Band gaps of crystals of two elements

Calculations with RPBE in Elk 10.4.9 provide the band gaps of the 7 crystals of two elements compiled below. Before these calculations, all structures were relaxed with PBE. The column for mean atomic mass is derived from the formula and does not depend on the calculations.

| crystal | band gap (eV) | mean atomic mass (u) |
|---|---|---|
| SiSn (rock salt) | 0.0 | 73 |
| HfC (P6_3/mmc) | 0.0 | 95 |
| AlSb (wurtzite) | 1.0 | 74 |
| MgTe (wurtzite) | 2.5 | 76 |
| MgSe (wurtzite) | 2.8 | 52 |
| MgO (wurtzite) | 3.6 | 20 |
| MgS (wurtzite) | 3.6 | 28 |

For the 4 crystals that contain magnesium, the band gap averages 3.1 eV. The other crystals average 0.3 eV. Across the table, mean atomic mass and band gap tend to run in opposite directions: crystals with a higher mean atomic mass mostly have a smaller band gap. MgTe and SiSn run counter to this trend. The mean atomic mass is 76 u for MgTe and 73 u for SiSn, whereas the band gap is 2.5 eV and 0.0 eV, so that the band gap of MgTe is larger despite its higher mean atomic mass.